Computed minimum optical phonon frequency, minimum direct gap and volume per atom for crystals that contain iodine

This table lists the minimum optical phonon frequency, minimum direct gap and volume per atom of 8 crystals that contain iodine, calculated with rev-vdW-DF2 in CP2K.

| crystal | structure | min. optical phonon at Γ (cm⁻¹) | minimum direct gap (eV) | volume per atom (Å³) |
|---|---|---|---|---|
| Rb2Sr2I3Cl3 | Pmmm | -42.66 | 3.5 | 43.79 |
| Cs3RbI4 | Im-3m | 26.47 | 3.5 | 46.56 |
| HfI4 | P2/c | 25.76 | 2.2 | 41.17 |
| SrCaAsI | Pmm2 | 32.11 | 1.0 | 44.46 |
| Ag2PbPI | P3m1 | 39.74 | 0.8 | 27.44 |
| Ag2PbSbI | P3m1 | 19.40 | 0.7 | 31.17 |
| CsGeI3 | cubic perovskite | -71.54 | 0.6 | 42.48 |
| Ag2PbBiI | P3m1 | 20.37 | 0.5 | 32.35 |

The minimum optical phonon frequency ranges from -71.54 cm⁻¹ for CsGeI3 up to 39.74 cm⁻¹ for Ag2PbPI. The minimum direct gap doesn't follow the minimum optical phonon frequency in any obvious pattern across this table. Where you see a negative value in the phonon table, read it as an imaginary frequency. Any such mode tells us this form of the structure is not stable.